## Table of density, Debye temperature and elastic constant C13 for crystals of space group I-42d

For 14 crystals of space group I-42d we calculated the density, Debye temperature and elastic constant C13 with PET-MAD-S 1.6, using UPET 0.3.1, and the results are collected in the following table. The column with the mean atomic mass needs no calculation, since the formula fixes it.

| crystal | density (g/cm³) | mean atomic mass (u) | elastic Debye temperature (K) | C13 (GPa) |
|---|---|---|---|---|
| Ge2SnN4 | 6.099 | 45.7 | 528 | 141 |
| NaBO2 | 3.239 | 16.4 | 878 | 109 |
| ZnSnSb2 | 5.650 | 106.9 | 217 | 34 |
| CdGeAs2 | 5.502 | 83.7 | 263 | 48 |
| GaCuS2 | 4.396 | 49.3 | 345 | 66 |
| CuSiP2 | 3.608 | 38.4 | 347 | 76 |
| GaAgTe2 | 5.838 | 108.2 | 180 | 38 |
| GaAgSe2 | 5.601 | 83.9 | 201 | 45 |
| NaAlTe2 | 3.752 | 76.3 | 151 | 22 |
| Zr2SiN4 | 5.028 | 38.1 | 585 | 113 |
| CdSnBi2 | 7.055 | 162.3 | 141 | 32 |
| CdSiAs2 | 5.028 | 72.6 | 299 | 50 |
| CdPbAs2 | 6.522 | 117.4 | 186 | 42 |
| AgInTe2 | 5.826 | 119.5 | 141 | 36 |

On the whole, the Debye temperature goes up with the elastic constant C13: where the elastic constant C13 is higher, the Debye temperature tends to be higher too. Ge2SnN4 and NaBO2 go against this. Although Ge2SnN4 has the higher elastic constant C13 of the two, 141 GPa against 109 GPa, its Debye temperature is lower, 528 K against 878 K. The tendency does not hold for GaAgTe2 and ZnSnSb2 either. The elastic constant C13 is higher for GaAgTe2 (38 GPa) than for ZnSnSb2 (34 GPa), but the Debye temperature of GaAgTe2 is lower, 180 K as opposed to 217 K. Among the crystals that contain tellurium, 3 in all, the mean elastic constant C13 is 32 GPa, while the remaining crystals average 69 GPa. Ge2SnN4 has the highest elastic constant C13 here, 141 GPa, while NaAlTe2 has the lowest elastic constant C13, 22 GPa.